This table gives calculated values of volume per atom and density for 15 crystals that contain rhenium. The calculations were done with PBE in VASP. Unlike the other columns, the mean atomic mass is simply worked out from the formula of each crystal.

| crystal | structure | volume per atom (Å³) | mean atomic mass (u) | density (g/cm³) |
|---|---|---|---|---|
| Mg3Re2 | Pm-3m | 22.65 | 89.07 | 6.5 |
| NbPdRe3 | cubic perovskite | 19.69 | 151.59 | 12.8 |
| ScRe3 | I4/mmm | 16.02 | 150.90 | 15.6 |
| Mg3Re | P6_3/mmc | 18.00 | 64.78 | 6.0 |
| K3Re | Fm-3m | 36.77 | 75.88 | 3.4 |
| GaRe2Sb3 | P6/mmm | 20.62 | 134.57 | 10.8 |
| MgRe | P3m1 | 21.27 | 105.26 | 8.2 |
| IrReS4 | F-43m | 14.74 | 84.45 | 9.5 |
| MgReP3 | P4/mmm | 21.83 | 60.69 | 4.6 |
| Hf3Re | Cu3Au type | 19.83 | 180.42 | 15.1 |
| Re2Br | R-3m | 20.69 | 150.77 | 12.1 |
| Re3Te | Cu3Au type | 16.38 | 171.56 | 17.4 |
| CdRe2 | cubic Laves | 17.43 | 161.61 | 15.4 |
| PtReB | P4/mmm | 13.11 | 130.70 | 16.6 |
| ReF | WC type | 12.53 | 102.60 | 13.6 |

The volume per atom and the density tend to move in opposite directions in this table, although not without exception. Compared with IrReS4, Hf3Re has the larger volume per atom (19.83 Å³ against 14.74 Å³), yet its density of 15.1 g/cm³ is higher than the 9.5 g/cm³ of IrReS4. Although the atoms in Hf3Re take up more room than those in IrReS4, Hf3Re is denser. This is because its mean atomic mass is 180.42 u, compared with 84.45 u for IrReS4, and density is simply mean atomic mass over volume per atom. The largest volume per atom in this table is that of K3Re, 36.77 Å³, while the smallest is that of ReF, 12.53 Å³.